Crystals of space group P6_222 that contain aluminium: lattice parameter c and volume per atom

The table lists the lattice parameter c and volume per atom of 6 crystals of space group P6_222 that contain aluminium. All values were calculated with PET-OMat-S in UPET 0.3.1.

| crystal | c (Å) | volume per atom (Å³) |
|---|---|---|
| NbAl2 | 6.980 | 17.0 |
| TaAl2 | 6.951 | 16.8 |
| LaAl2P | 8.036 | 21.8 |
| Al2Si | 7.223 | 16.0 |
| YAl2P | 8.509 | 20.5 |
| Al2Sn | 7.876 | 21.3 |

LaAl2P has the largest volume per atom in the table, 21.8 Å³. Al2Si has the smallest volume per atom, 16.0 Å³. The volume per atom and the lattice parameter c tend to rise together. A larger volume per atom usually comes with a larger lattice parameter c. An exception: NbAl2 has a larger volume per atom than Al2Si (17.0 Å³ against 16.0 Å³). Its lattice parameter c is smaller all the same (6.980 Å against 7.223 Å).